### Mean nearest-neighbour distance, minimum optical phonon frequency, maximum zone-centre phonon frequency without LO shift and density of crystals that contain zirconium from calculation

Using CP2K 2026.2, we computed the mean nearest-neighbour distance, minimum optical phonon frequency, maximum zone-centre phonon frequency without LO shift and density of 10 crystals that contain zirconium at the PBE level. The results are listed in the table.

```
crystal                mean nearest-neighbour distance (Å)  min. optical phonon at Γ (cm⁻¹)  max. phonon at Γ, no LO shift (cm⁻¹)  density (g/cm³)
ZrPtSi (half-Heusler)                                2.654                           208.20                                   260             9.06
ZrSi2 (I4/mmm)                                       2.667                           162.57                                   276             4.94
ZrCoP (half-Heusler)                                 2.474                           252.74                                   288             6.45
ZrAl (WC type)                                       3.039                           150.46                                   295             4.86
ZrCo2 (cubic Laves)                                  2.582                            99.25                                   295             8.43
ZrCoP2 (P4/nmm)                                      2.441                            97.46                                   372             6.12
ZrHfSi2Se8 (I-4m2)                                   2.378                           -45.25                                   447             5.25
ZrO2 (rutile)                                        2.121                            98.66                                   752             5.18
ZrSiO4 (F-43m)                                       1.688                            31.90                                  1025             2.13
SrZrC4 (C2/m)                                        1.700                            93.42                                  1613             4.35
```

Among the crystals considered, ZrPtSi has the highest density (9.06 g/cm³), whereas ZrSiO4 has the lowest density (2.13 g/cm³). In general, the maximum zone-centre phonon frequency without LO shift decreases as the density increases, so that a higher density mostly goes with a lower maximum zone-centre phonon frequency without LO shift. Comparing ZrCoP2 and ZrSi2 shows a deviation from this behaviour, since ZrCoP2 combines a higher density (6.12 g/cm³ against 4.94 g/cm³) with a maximum zone-centre phonon frequency without LO shift that is higher (372 cm⁻¹ against 276 cm⁻¹). The 3 crystals that contain cobalt have a mean density of 7.00 g/cm³, compared with 5.11 g/cm³ for the remaining crystals.

In the table of phonon frequencies, negative entries denote imaginary frequencies, which indicate that the structure is not stable in this form.